The table below lists the volume per atom and density of 14 crystals of space group P3m1, calculated with PBE+D3(BJ) in VASP. No calculation is needed for the mean atomic mass, which is fixed by the formula of each crystal. It cannot be concluded from such calculations that every one of these crystals can be synthesised. Some are known only as hypothetical structures.

| crystal | volume per atom (Å³) | density (g/cm³) | mean atomic mass (u) |
|---|---|---|---|
| TiMoTeSe3 | 21.3 | 6.60 | 85 |
| Pt5Te4Se5S | 21.1 | 10.02 | 128 |
| Ga8P3N5 | 16.4 | 4.55 | 45 |
| Zr2TeS3 | 23.7 | 4.74 | 68 |
| Al2B4SbN5 | 9.9 | 4.03 | 24 |
| Ga3InTeSeS2 | 25.3 | 4.87 | 74 |
| W4TeSe7 | 20.4 | 9.61 | 118 |
| ZrWTeS3 | 20.5 | 6.75 | 83 |
| ZnCdAsCl | 25.8 | 4.63 | 72 |
| Ga4Tl4Se5S3 | 26.3 | 6.26 | 99 |
| Nb3MoSeS7 | 18.6 | 5.04 | 57 |
| HfTiSe3S | 21.8 | 6.30 | 83 |
| Re2SeS3 | 17.4 | 8.71 | 91 |
| W3MoTe2Se6 | 20.9 | 9.12 | 115 |

The lowest density is obtained for Al2B4SbN5 (4.03 g/cm³) and the highest density for Pt5Te4Se5S (10.02 g/cm³). On the whole, density increases along with mean atomic mass: where the mean atomic mass is higher, the density is usually higher too. A counterexample is given by Ga4Tl4Se5S3 and ZrWTeS3. Although Ga4Tl4Se5S3 has the higher mean atomic mass (99 u against 83 u), a lower density is obtained for it (6.26 g/cm³ against 6.75 g/cm³). Ga4Tl4Se5S3 is the less dense of the two even though its atoms are heavier. This is explained by the room they take up: the volume per atom is 26.3 Å³ for Ga4Tl4Se5S3 against 20.5 Å³ for ZrWTeS3. Since density is mean atomic mass divided by volume per atom, the larger volume more than offsets the heavier atoms. The 3 crystals that contain tungsten have a mean density of 8.49 g/cm³. For the remaining crystals it is 5.98 g/cm³.